Below are the change in volume per atom, distance to the site's neighbours and substitution energy of 16 sulfur-doped crystals. All values were calculated with MACE-MPA-0 using MACE.

| crystal | crystal structure | defect | change in volume (%) | mean distance to neighbours (Å) | substitution energy (eV) |
|---|---|---|---|---|---|
| Ge3N4 | Fd-3m | S-doped, cell of 28 atoms | 5.51 | 2.31 | 2.2 |
| Si5GeN8 | R-3m | S-doped, cell of 28 atoms | 4.91 | 2.13 | 3.8 |
| AlN | wurtzite | S-doped, cell of 36 atoms | 4.41 | 2.25 | 2.4 |
| Ca3SiO | Imma | S-doped, cell of 30 atoms | 4.38 | 2.63 | 3.7 |
| Al2PN | P3m1 | S-doped, cell of 36 atoms | 4.10 | 2.41 | 0.0 |
| Ba3SnO | Pm-3m | S-doped, cell of 40 atoms | 3.62 | 2.96 | 2.6 |
| Ti3InN4 | Pm-3m | S-doped, cell of 32 atoms | 3.03 | 2.42 | 0.8 |
| Ti2AlC | P6_3/mmc | S-doped, cell of 32 atoms | 2.50 | 2.27 | 0.7 |
| SiGe5N8 | Cc | S-doped, cell of 28 atoms | 2.17 | 2.29 | 1.0 |
| ThN | rock salt | S-doped, cell of 32 atoms | 1.92 | 2.74 | 0.4 |
| GaB2P3 | I-4m2 | S-doped, cell of 30 atoms | 0.42 | 2.06 | 0.2 |
| AlInP2 | R3m | S-doped, cell of 28 atoms | 0.17 | 2.58 | −0.4 |
| GaAlP2 | R3m | S-doped, cell of 28 atoms | −0.30 | 2.38 | −0.3 |
| Sc2ZrAs2Se2 | Pmmm | S-doped, cell of 28 atoms | −0.79 | 2.62 | −0.3 |
| Ga3InAs3P | Pm | S-doped, cell of 32 atoms | −0.80 | 2.57 | −0.4 |
| RbSn2AsBr2 | P-6m2 | S-doped, cell of 24 atoms | −0.80 | 3.23 | 0.8 |

Averaged over the 3 crystals that contain silicon, the substitution energy is 2.8 eV. The other crystals average 0.7 eV. As a rough rule here, the larger the change in volume per atom, the higher the substitution energy. S-doped Al2PN and S-doped RbSn2AsBr2 go against this. The change in volume per atom of S-doped Al2PN is larger (4.10 % versus −0.80 %), but its substitution energy, 0.0 eV, is lower than the 0.8 eV of S-doped RbSn2AsBr2.